**Calculated defect formation energy, maximum shift of a host atom and outward shift of the neighbours of phosphorus vacancies**

Below are 7 phosphorus vacancies. For each, defect formation energy, maximum shift of a host atom and outward shift of the neighbours were calculated with PET-OMat-S, using UPET.

| crystal | crystal structure | defect | defect formation energy (eV) | max. shift of a host atom (Å) | mean outward shift of neighbours (Å) |
|---|---|---|---|---|---|
| Al2AsP | Pm | P vacancy (site 1 of 3), cell of 23 atoms | 3.9 | 0.2 | -0.09 |
| GaAlP2 | Cm | P vacancy (site 3 of 6), cell of 35 atoms | 3.6 | 0.1 | -0.11 |
| AlInP2 | R3m | P vacancy (next to 3 Al and 1 In), cell of 27 atoms | 3.3 | 0.7 | 0.02 |
| GaP | zinc blende | P vacancy, cell of 31 atoms | 3.2 | 0.1 | -0.14 |
| Ga2AsP | C2 | P vacancy (site 1 of 3), cell of 35 atoms | 3.1 | 0.2 | -0.13 |
| B2PN | P3m1 | P vacancy, cell of 35 atoms | 2.4 | 0.3 | -0.11 |
| MgVPBr | P4/mmm | P vacancy, cell of 31 atoms | 2.2 | 0.5 | 0.34 |

The crystals that contain gallium number 3. Their maximum shift of a host atom is 0.1 Å on average, against 0.4 Å for the others. Sorted by maximum shift of a host atom, the crystals show a mostly rising outward shift of the neighbours. A crystal with a larger maximum shift of a host atom usually has a larger outward shift of the neighbours. The P vacancy in Ga2AsP does not follow this. Its maximum shift of a host atom is larger than that of the P vacancy in GaAlP2, 0.2 Å against 0.1 Å. Yet its outward shift of the neighbours is smaller: -0.13 Å against -0.11 Å.

The defects carry no charge. Their energies assume atoms are exchanged with the pure elements.